## Comparison of crystals of two elements by volume per atom, shortest interatomic distance and density

We calculate volume per atom, shortest interatomic distance and density for 12 crystals of two elements with PBEsol, using the unnamed code, and list them below. Mean atomic masses come from the chemical formulas, not from the calculations.

| crystal | volume per atom (Å³) | mean atomic mass (u) | shortest distance (Å) | density (g/cm³) |
|---|---|---|---|---|
| SrBi3 (Cu3Au type) | 31.0 | 178.64 | 3.53 | 9.6 |
| TlCl (CsCl type) | 26.8 | 119.91 | 3.26 | 7.4 |
| Bi2Pt (Pa-3) | 25.3 | 204.35 | 2.78 | 13.4 |
| Mo3Te4 (R-3) | 24.7 | 114.04 | 2.67 | 7.7 |
| Li3Bi (Fm-3m) | 18.4 | 57.45 | 2.88 | 5.2 |
| Mo3Ir (Pm-3n) | 15.1 | 120.02 | 2.47 | 13.2 |
| Cu2O (Pn-3m) | 12.6 | 47.70 | 1.83 | 6.3 |
| BAs (rock salt) | 11.9 | 42.87 | 2.28 | 6.0 |
| ZnO (wurtzite) | 11.8 | 40.69 | 1.97 | 5.7 |
| Ta2O5 (C2) | 11.0 | 63.13 | 1.90 | 9.6 |
| TiBe12 (I4/mmm) | 8.5 | 12.00 | 2.06 | 2.4 |
| B13C2 (R-3m) | 7.4 | 10.97 | 1.44 | 2.5 |

The largest shortest interatomic distance belongs to SrBi3 (3.53 Å), the smallest to B13C2 (1.44 Å). As a rule, where the volume per atom is larger, the shortest interatomic distance is larger too. Exceptions exist, among them Cu2O and TiBe12. The volume per atom of Cu2O is larger (12.6 Å³ versus 8.5 Å³), while its shortest interatomic distance is smaller (1.83 Å versus 2.06 Å). Averaged over the 3 crystals that contain bismuth, the shortest interatomic distance is 3.06 Å. The others average 2.21 Å.